Calculated values of change in volume per atom and distance to the site's neighbours are given for 12 point defects in crystals that contain zinc. All calculations were carried out in UPET at the PET-OMat-S+D3(BJ) level.

<table>
<tr><th>crystal</th><th>crystal structure</th><th>defect</th><th>change in volume (%)</th><th>mean distance to neighbours (Å)</th></tr>
<tr><td>ZnCdSeS</td><td>Pmm2</td><td>N-doped, cell of 32 atoms</td><td>-2.69</td><td>2.066</td></tr>
<tr><td>ZnCdH4O4</td><td>P2/m</td><td>Al-doped, cell of 40 atoms</td><td>-2.07</td><td>1.942</td></tr>
<tr><td>ZnSn2O3</td><td>P2_1/m</td><td>Ga-doped, cell of 24 atoms</td><td>-0.94</td><td>2.062</td></tr>
<tr><td>MgZnSiGeO6</td><td>R3</td><td>Ga-doped, cell of 40 atoms</td><td>-0.62</td><td>2.046</td></tr>
<tr><td>MgZnO2</td><td>Cm</td><td>11.1% Li, −2% biaxial strain in the (10-10) plane</td><td>-0.18</td><td>1.974</td></tr>
<tr><td>NbZn2BiN4</td><td>Pm</td><td>Pb-doped, −0.75% biaxial strain in the (010) plane, cell of 32 atoms</td><td>-0.11</td><td>2.467</td></tr>
<tr><td>ZnO</td><td>wurtzite</td><td>6.25% Al</td><td>0.07</td><td>1.804</td></tr>
<tr><td>ScZnInO4</td><td>R3m</td><td>Sn-doped, cell of 28 atoms</td><td>0.44</td><td>2.161</td></tr>
<tr><td>ZnSnP2</td><td>I-42d</td><td>Lu-doped, cell of 40 atoms</td><td>0.71</td><td>2.611</td></tr>
<tr><td>MgZnSe2</td><td>P3m1</td><td>5.56% Sb</td><td>1.56</td><td>2.677</td></tr>
<tr><td>ZnAg2SnS4</td><td>I-42m</td><td>Br-doped, cell of 32 atoms</td><td>2.00</td><td>2.795</td></tr>
<tr><td>ZnIn2GeO6</td><td>R-3</td><td>Bi-doped, cell of 40 atoms</td><td>6.40</td><td>2.200</td></tr>
</table>

The change in volume per atom and the distance to the site's neighbours largely increase together: the larger the distance to the site's neighbours, the larger the change in volume per atom in most cases. An exception to this tendency is N-doped ZnCdSeS: its distance to the site's neighbours is larger than that of ZnO with 6.25% Al (2.066 Å against 1.804 Å), yet its change in volume per atom is smaller (-2.69 % against 0.07 %). The change in volume per atom ranges from -2.69 % for N-doped ZnCdSeS to 6.40 % for Bi-doped ZnIn2GeO6. The distance to the site's neighbours of Sn-doped ScZnInO4 is 2.161 Å and that of Bi-doped ZnIn2GeO6 is 2.200 Å, so the two are close in this respect. Their change in volume per atom, however, is 0.44 % and 6.40 % respectively.